Crystals that contain magnesium, calculated Young's modulus, transverse speed of sound, formation energy and volume per atom

Calculated values (MACE-MPA-0, MACE) of the Young's modulus, transverse speed of sound, formation energy and volume per atom for 15 crystals that contain magnesium follow.

| crystal | structure | Young's modulus (GPa) | transverse speed of sound (km/s) | formation energy (eV/atom) | volume per atom (Å³) |
|---|---|---|---|---|---|
| Ca2MgAs2H4O10 | P-1 | 99 | 3.41 | -2.016 | 10.980 |
| Mg2Zn3CdO6 | C2 | 99 | 2.75 | -1.884 | 12.980 |
| Mg2BiSb3O12 | Cmm2 | 204 | 3.58 | -1.803 | 12.000 |
| MgZnCd2O4 | P1 | 80 | 2.31 | -1.639 | 14.454 |
| MgCuO2 | Cm | 81 | 2.65 | -1.627 | 12.008 |
| MgZn3Cd2O6 | Cm | 83 | 2.36 | -1.608 | 13.747 |
| LiMgOs2O6 | R32 | 148 | 2.59 | -1.534 | 10.384 |
| MgZn3Cd4O8 | P1 | 77 | 2.22 | -1.490 | 14.473 |
| Mg6Se5S | C2/m | 104 | 3.31 | -1.268 | 20.295 |
| Mg4TeS3 | Amm2 | 39 | 2.36 | -1.235 | 25.906 |
| Sr2MgPd2 | C2/c | 50 | 1.94 | -0.600 | 26.446 |
| MgGeAsP | P-4 | 57 | 2.46 | -0.287 | 23.898 |
| LiMgGa2 | P2/m | 50 | 2.19 | -0.232 | 17.517 |
| MgSiAs2 | R-3m | 99 | 2.95 | -0.138 | 18.785 |
| Mg2FeB6 | C2/m | 295 | 5.79 | -0.117 | 8.813 |

Of all entries, Mg2FeB6 has the highest transverse speed of sound, at 5.79 km/s, and Sr2MgPd2 the lowest, at 1.94 km/s. As a rule, a higher transverse speed of sound goes with a higher Young's modulus, though not in every case. Compare Ca2MgAs2H4O10 with LiMgOs2O6: transverse speed of sound 3.41 km/s against 2.59 km/s, Young's modulus 99 GPa against 148 GPa. The transverse speed of sound of Ca2MgAs2H4O10 is higher, yet its Young's modulus is lower. Mg4TeS3 has a higher transverse speed of sound than MgZn3Cd4O8 (2.36 km/s against 2.22 km/s), yet a lower Young's modulus (39 GPa against 77 GPa). This pair is a further exception.